**Maximum shift of a host atom, defect formation energy and outward shift of the neighbours in a set of tantalum vacancies**

For 13 tantalum vacancies, the table lists the maximum shift of a host atom, defect formation energy and outward shift of the neighbours as computed with PET-OMat-S. I ran all calculations in UPET.

\begin{tabular}{lrrrrr}
\hline
crystal & crystal structure & defect & max. shift of a host atom (Å) & defect formation energy (eV) & mean outward shift of neighbours (Å) \\
\hline
Ta2NbSi6 & C222 & Ta vacancy, cell of 35 atoms & 0.16 & 3.817 & -0.081 \\
ZrTaB2 & R-3m & Ta vacancy, cell of 27 atoms & 0.08 & 7.497 & -0.054 \\
TaAl3 & I4/mmm & Ta vacancy, cell of 35 atoms & 0.16 & 1.938 & -0.036 \\
Ta2NbAl12W & Pmmm & Ta vacancy, cell of 31 atoms & 0.15 & 2.028 & -0.035 \\
TaWMo & I4mm & Ta vacancy, cell of 26 atoms & 0.03 & 4.563 & -0.018 \\
TaMoN2 & P-3m1 & Ta vacancy, cell of 35 atoms & 0.15 & 1.817 & 0.009 \\
Ti2Ta3NbC6 & Pm & Ta vacancy (site 1 of 3), cell of 23 atoms & 0.06 & 5.093 & 0.040 \\
TaC & P6\_3/mmc & Ta vacancy, cell of 31 atoms & 0.10 & 2.935 & 0.053 \\
HfTa2NbC4 & C2/m & Ta vacancy, cell of 31 atoms & 0.10 & 4.745 & 0.058 \\
ZrTaC2 & C2/m & Ta vacancy, cell of 31 atoms & 0.15 & 5.816 & 0.100 \\
TaNb2N3 & Amm2 & Ta vacancy, cell of 29 atoms & 0.13 & 2.690 & 0.121 \\
TaNbO5 & C2/m & Ta vacancy, cell of 27 atoms & 0.75 & 16.783 & 0.158 \\
MgTaNbO6 & P4\_2nm & Ta vacancy, cell of 35 atoms & 0.71 & 17.037 & 0.227 \\
\hline
\end{tabular}

I find no clear relation between the outward shift of the neighbours and the maximum shift of a host atom in this set. The Ta vacancy in TaNbO5 shows the largest maximum shift of a host atom in the table, 0.75 Å, while the Ta vacancy in TaWMo shows the smallest, 0.03 Å. All defects are neutral, and their energies refer to atoms exchanged with the pure elements.